# Sheets that contain iodine, with calculated density of states near the Fermi level and layer spacing

Calculated data: density of states near the Fermi level and layer spacing of 6 sheets that contain iodine. Method: LDA. Program: SIESTA.

```
crystal,form,DOS within 0.2 eV of the Fermi level (states/eV per atom),layer spacing (Å)
Y2C2IBr,2 layers,0.3,9.927
ScPd5I2,2 layers,0.5,9.814
FeI2,2 layers,1.2,6.565
YCI,2 layers,0.3,10.236
CrPI,"turned 180°, P over a hollow",0.6,5.748
NbWI2N2,2 layers,0.4,5.893
```

Layer spacing and density of states near the Fermi level tend to move in opposite directions. Where the layer spacing is larger, the density of states near the Fermi level is mostly lower. An example that breaks the trend is ScPd5I2, whose layer spacing of 9.814 Å is larger than the 5.893 Å of NbWI2N2, but whose density of states near the Fermi level of 0.5 states/eV per atom is higher than the 0.4 states/eV per atom of NbWI2N2.